# A table of minimum direct gap, electron affinity and ionisation energy for films with (110) faces

For 6 films with (110) faces, the minimum direct gap, electron affinity and ionisation energy were calculated with optB88-vdW using SIESTA 5.4.2, and the results are given below. Before these calculations, the structures were relaxed with a different method, r2SCAN.

| crystal | crystal structure | film | minimum direct gap (eV) | electron affinity (eV) | ionisation energy (eV) |
|---|---|---|---|---|---|
| Rb2SiF6(110) | Fm-3m | 5.9 Å | 7.0 | 1.052 | 8.06 |
| SiGe(110) | zinc blende | 9.8 Å, H-capped | 1.2 | 3.424 | 4.65 |
| Ba2MgSO6(110) | Fm-3m | 8.2 Å | 1.1 | 3.629 | 4.77 |
| ZnSnSb2(110) | I-42d | 4.4 Å | 0.8 | 4.290 | 4.85 |
| InSb(110) | zinc blende | 6.9 Å | 0.8 | 4.308 | 4.61 |
| Al4CO4(110) | Cmc2_1 | 9.6 Å | 0.2 | 4.153 | 4.32 |

Crystals with a larger electron affinity mostly have a smaller minimum direct gap. InSb(110) and Al4CO4(110) break the pattern. The electron affinity is 4.308 eV for InSb(110) and 4.153 eV for Al4CO4(110), yet the minimum direct gap of InSb(110), 0.8 eV, is larger than the 0.2 eV of Al4CO4(110). Rb2SiF6(110) has the largest minimum direct gap in the table, 7.0 eV, and Al4CO4(110) has the smallest, 0.2 eV.